Using VASP 6.6.1 and r2SCAN, we determined the electron affinity, ionisation energy and minimum direct gap of 17 films with (001) faces. The table summarizes these results. Structural relaxation had been performed beforehand with PBE.

\begin{tabular}{lrrrrr}
\hline
crystal & crystal structure & film & electron affinity (eV) & ionisation energy (eV) & minimum direct gap (eV) \\
\hline
RuP4(001) & P-1 & 11.7 Å & 4.700 & 5.134 & 0.50 \\
BaAg2SnSe4(001) & I222 & 12.9 Å & 4.090 & 5.011 & 0.92 \\
CdSb(001) & Pbca & 8.7 Å & 3.711 & 4.667 & 1.00 \\
BaAgO2(001) & – & 9 Å, Ba at the surface & 3.344 & 4.307 & 1.02 \\
PbS(001) & rock salt & 18.0 Å & 3.198 & 4.646 & 1.45 \\
Si(001) & C2/m & 4.7 Å, H-capped & 3.335 & 5.424 & 2.29 \\
K3Ag2F5(001) & – & 14 Å, Ag at the surface & 4.206 & 6.355 & 3.03 \\
SnF2(001) & P4\_12\_12 & 10.6 Å & 2.298 & 5.849 & 3.55 \\
ScAlO3(001) & Pnma & 5.0 Å & 2.579 & 6.276 & 3.70 \\
SiGeO4(001) & P2/c & 9.3 Å & 4.080 & 7.875 & 3.80 \\
MgS(001) & rock salt & 10.4 Å & 2.319 & 5.858 & 3.96 \\
TaAlO4(001) & C2/m & 18.6 Å & 2.901 & 7.175 & 4.37 \\
LaNbO4(001) & I4\_1/a & 14.7 Å & 2.884 & 7.207 & 4.42 \\
Li2HIO(001) & Pnma & 6.6 Å & 1.716 & 6.278 & 4.59 \\
MgH2(001) & rutile & 9.0 Å & 1.751 & 5.760 & 4.73 \\
Li2CO3(001) & C2/c & 5.8 Å & 0.607 & 6.324 & 5.86 \\
RbBH4(001) & F-43m & 13.9 Å & 0.481 & 6.857 & 6.38 \\
\hline
\end{tabular}

In general, a larger electron affinity went together with a smaller minimum direct gap, although not in every case. The tendency did not hold for SiGeO4(001) compared with PbS(001): with a larger electron affinity (4.080 eV against 3.198 eV), SiGeO4(001) had a larger minimum direct gap, 3.80 eV against 1.45 eV. A further exception was found for TaAlO4(001) and SnF2(001): TaAlO4(001) had the larger electron affinity (2.901 eV against 2.298 eV), yet its minimum direct gap of 4.37 eV was larger than the 3.55 eV of SnF2(001). Despite a similar electron affinity, 4.090 eV for BaAg2SnSe4(001) and 4.080 eV for SiGeO4(001), their minimum direct gap differed markedly, at 0.92 eV and 3.80 eV. Grouping the crystals showed a mean minimum direct gap of 5.23 eV for the 3 that contain hydrogen, against 2.85 eV for all others.